Using the chgnet package with CHGNet 0.3.0, the density and mean nearest-neighbour distance of 11 crystals of the Cu3Au type that contain iron were calculated, and they are listed in the following table. The mean atomic mass in the table is not a calculated result but follows directly from the formula.

```
crystal  density (g/cm³)  mean nearest-neighbour distance (Å)  mean atomic mass (u)
Fe3Sn               8.53                                 2.70                 71.56
FeNi3               8.81                                 2.49                 57.98
Fe3Pt              11.58                                 2.64                 90.65
GaFe3               8.21                                 2.57                 59.31
Fe3Si               7.44                                 2.49                 48.91
FePd3              10.66                                 2.74                 93.78
Fe3Ni               8.17                                 2.53                 56.56
FeIr3              19.14                                 2.69                158.13
FeCo3               8.78                                 2.50                 58.16
Fe3Ge               8.54                                 2.55                 60.04
FePt3              18.05                                 2.75                160.27
```

- The series Fe3Si 2.49 Å, Fe3Ge 2.55 Å, Fe3Sn 2.70 Å differs in only one element, taken further down the same group each time, and the mean nearest-neighbour distance increases throughout.
- Crystals with a larger mean nearest-neighbour distance mostly have a higher mean atomic mass as well.
- Fe3Sn and Fe3Pt break the pattern. The mean nearest-neighbour distance is 2.70 Å for Fe3Sn and 2.64 Å for Fe3Pt, yet the mean atomic mass of Fe3Sn, 71.56 u, is lower than the 90.65 u of Fe3Pt.